Computed mean nearest-neighbour distance, maximum zone-centre phonon frequency without LO shift and band gap for crystals that contain indium

The table lists mean nearest-neighbour distance, maximum zone-centre phonon frequency without LO shift and band gap for 6 crystals that contain indium, all computed with r2SCAN+rVV10 in VASP 6.6.1.

| crystal | structure | mean nearest-neighbour distance (Å) | max. phonon at Γ, no LO shift (cm⁻¹) | band gap (eV) |
|---|---|---|---|---|
| GaIn3Se2S2 | P3m1 | 2.54 | 293 | 1.053 |
| InSe | P-6m2 | 2.65 | 229 | 0.784 |
| InSe | C2/m | 2.68 | 220 | 1.288 |
| GaInTe2 | P-3m1 | 2.68 | 247 | 0.494 |
| InTe | P6_3/mmc | 2.82 | 207 | 0.659 |
| In2Ge2Te5 | P-3m1 | 2.88 | 193 | 0.000 |

The mean nearest-neighbour distance and the band gap tend to move in opposite directions: larger mean nearest-neighbour distance, smaller band gap. One exception is InSe (C2/m). Its mean nearest-neighbour distance is larger than that of InSe (P-6m2) (2.68 Å vs 2.65 Å), but its band gap is larger (1.288 eV vs 0.784 eV). Split the table: the 3 crystals that contain selenium average 1.042 eV in band gap, the others 0.384 eV. The band gap ranges from 0.000 eV for In2Ge2Te5 to 1.288 eV for InSe (C2/m).